# Computed values of ionisation energy, band gap and electron affinity for films with (10-10) faces

For 7 films with (10-10) faces, the ionisation energy, band gap and electron affinity were calculated with r2SCAN+D4, using VASP. The results are given in the table below. The structures entering these calculations were taken from an earlier relaxation with r2SCAN.

| crystal | crystal structure | film | ionisation energy (eV) | band gap (eV) | electron affinity (eV) |
|---|---|---|---|---|---|
| SiC(10-10) | wurtzite | 5.3 Å, H-capped | 5.248 | 3.9 | 1.39 |
| CsCdBr3(10-10) | P6_3/mmc | 19.8 Å | 6.079 | 3.7 | 2.42 |
| Al5GaN6(10-10) | P31m | 14.1 Å | 6.017 | 3.5 | 2.52 |
| CdSe(10-10) | wurtzite | 3.7 Å | 5.830 | 2.1 | 3.71 |
| CdTe(10-10) | wurtzite | 15.9 Å | 5.538 | 1.6 | 3.98 |
| HgS(10-10) | wurtzite | 3.6 Å | 5.583 | 1.2 | 4.42 |
| BP(10-10) | wurtzite | 8.3 Å | 5.301 | 0.9 | 4.39 |

Among these crystals, the band gap of SiC(10-10) is the largest, at 3.9 eV. That of BP(10-10) is the smallest, at 0.9 eV. The band gap broadly runs against the electron affinity: where the electron affinity is larger, the band gap is mostly smaller. An exception is found in HgS(10-10) and BP(10-10): although the electron affinity of HgS(10-10) is larger (4.42 eV against 4.39 eV), its band gap is larger than that of BP(10-10) (1.2 eV against 0.9 eV).